### Calculated minimum direct gap, electronic permittivity and formation energy: crystals that contain caesium

Here we have 10 crystals that contain caesium, and for each one the table lists the minimum direct gap, electronic permittivity and formation energy, all calculated with PBE in VASP.

```
crystal                    minimum direct gap (eV)  electronic relative permittivity  formation energy (eV/atom)
Cs2InAuBr6 (I4/mmm)                          1.441                              4.52                      -1.169
CsNaS (P4/nmm)                               2.513                              3.85                      -1.071
Cs2AgBiCl6 (Fm-3m)                           2.782                              3.99                      -1.377
CsRbGa2S4 (C2)                               2.927                              3.67                      -1.042
CsRbZrCl6 (F-43m)                            3.687                              2.78                      -2.025
CsCdF3 (cubic perovskite)                    4.135                              2.59                      -2.451
CsBr (CsCl type)                             4.261                              2.93                      -1.837
CsLiMoO4 (I-4)                               4.515                              2.57                      -2.236
CsRbSiF6 (F-43m)                             6.883                              1.92                      -3.145
CsCaF3 (cubic perovskite)                    6.945                              2.31                      -3.469
```

If we look down the electronic permittivity column, Cs2InAuBr6 has the highest electronic permittivity, 4.52, while CsRbSiF6 has the lowest electronic permittivity, 1.92. As a rough rule in this table, a larger minimum direct gap goes along with a lower electronic permittivity, with some exceptions. Take Cs2AgBiCl6 and CsNaS, though. The minimum direct gap of Cs2AgBiCl6 is larger, 2.782 eV to 2.513 eV, but its electronic permittivity, at 3.99, is higher than the 3.85 of CsNaS.